**The defect formation energy and outward shift of the neighbours of antimony vacancies**

The values in the table below are the defect formation energy and outward shift of the neighbours of 12 antimony vacancies, calculated with PBEsol using VASP.

| crystal | crystal structure | defect | defect formation energy (eV) | mean outward shift of neighbours (Å) |
|---|---|---|---|---|
| AlBSbN | R3m | Sb vacancy, cell of 27 atoms | 1.0 | −0.564 |
| BaCaSb4 | Pm | Sb vacancy (site 3 of 4), cell of 23 atoms | 0.8 | −0.437 |
| In4SbP3 | P-43m | Sb vacancy, cell of 31 atoms | 2.1 | −0.387 |
| SrZn2Sb2 | P-3m1 | Sb vacancy, cell of 29 atoms | 2.2 | −0.386 |
| Al3Ga2Sb5 | Imm2 | Sb vacancy (next to 1 Al and 3 Ga), cell of 29 atoms | 2.9 | −0.369 |
| In8Sb7P | Cm | Sb vacancy (site 5 of 7), cell of 31 atoms | 2.0 | −0.285 |
| AlSb | Cmc2_1 | Sb vacancy, +0.5% biaxial strain in the (11-20) plane, cell of 31 atoms | 3.2 | −0.233 |
| LaPd2Sb2 | P4/nmm | Sb vacancy (4-fold site), cell of 29 atoms | 1.4 | −0.040 |
| Sb2Se3 | – | Sb vacancy (6-fold site), sheet, cell of 29 atoms | 2.6 | −0.033 |
| La2Sb | I4/mmm | Sb vacancy, cell of 29 atoms | 4.3 | 0.022 |
| Sb2Te2Se | – | Sb vacancy (next to 3 Se and 3 Te), sheet, cell of 34 atoms | 1.7 | 0.104 |
| Mg3Sb2P4 | P-43m | Sb vacancy (site 2 of 2), cell of 35 atoms | 0.3 | 0.223 |

The Sb vacancy in Mg3Sb2P4 comes out with the largest outward shift of the neighbours in the table (0.223 Å), and the Sb vacancy in AlBSbN with the smallest outward shift of the neighbours (−0.564 Å). The defect formation energy and the outward shift of the neighbours do not seem to be connected in any obvious way here. If you separate out the 3 crystals that contain aluminium, their mean outward shift of the neighbours is −0.389 Å, against −0.135 Å for the remaining ones. The defects are all neutral, and their energies refer to atoms exchanged with the pure elements.